# Computed maximum gap near the Fermi level, substitution energy and distance to the site's neighbours of point defects in crystals that contain silicon

For 13 point defects in crystals that contain silicon, LDA calculations in CP2K yield the maximum gap near the Fermi level, substitution energy and distance to the site's neighbours shown in the table.

| crystal | crystal structure | defect | max. gap near the Fermi level (eV) | substitution energy (eV) | mean distance to neighbours (Å) |
|---|---|---|---|---|---|
| SiBi4Te7 | P-3m1 | Sb-doped, cell of 48 atoms | 0.25 | 0.20 | 3.09 |
| Si7Ge | P2_1/m | Ga-doped, cell of 32 atoms | 0.25 | 0.62 | 2.37 |
| ZnSiP2 | I-42d | Sb-doped, cell of 32 atoms | 0.85 | 2.30 | 2.53 |
| GeSiC2 | P-4m2 | In-doped, cell of 32 atoms | 1.41 | 2.97 | 2.13 |
| Si3Ge2 | Cm | Sb-doped, cell of 30 atoms | 0.42 | 0.97 | 2.57 |
| SiGe | I-4m2 | P-doped, cell of 30 atoms | 0.42 | 0.35 | 2.36 |
| SiGe2 | I-4m2 | Sb-doped, cell of 30 atoms | 0.51 | 0.97 | 2.60 |
| Si3Ge | Pmma | Ga-doped, cell of 32 atoms | 0.22 | 0.62 | 2.37 |
| Si5Ge3 | P3m1 | B-doped, cell of 32 atoms | 0.25 | 0.79 | 2.10 |
| Si7Ge6C | R3 | B-doped, cell of 28 atoms | 0.47 | 0.78 | 2.07 |
| SiPbC2 | P3m1 | Ge-doped, cell of 48 atoms | 0.36 | 0.85 | 2.04 |
| Si13Sn | R3 | Co-doped, cell of 28 atoms | 0.31 | 1.66 | 2.24 |
| Si3Ge7 | R3m | As-doped, cell of 30 atoms | 0.26 | 0.63 | 2.48 |

The maximum gap near the Fermi level ranges from 0.22 eV for Ga-doped Si3Ge up to 1.41 eV for In-doped GeSiC2. The substitution energy and the maximum gap near the Fermi level mostly increase together across the table. B-doped Si5Ge3 and P-doped SiGe go the other way. B-doped Si5Ge3 has the higher substitution energy, 0.79 eV against 0.35 eV, and still its maximum gap near the Fermi level is smaller, 0.25 eV against 0.42 eV. Another exception involves Co-doped Si13Sn and B-doped Si7Ge6C. Co-doped Si13Sn shows the higher substitution energy, 1.66 eV versus 0.78 eV, but its maximum gap near the Fermi level of 0.31 eV is smaller than the 0.47 eV of B-doped Si7Ge6C. Crystals that contain carbon, 3 in all, average 0.75 eV in maximum gap near the Fermi level, against 0.37 eV for the remainder. The defects carry no charge. Their energies assume that atoms are exchanged with the pure elements.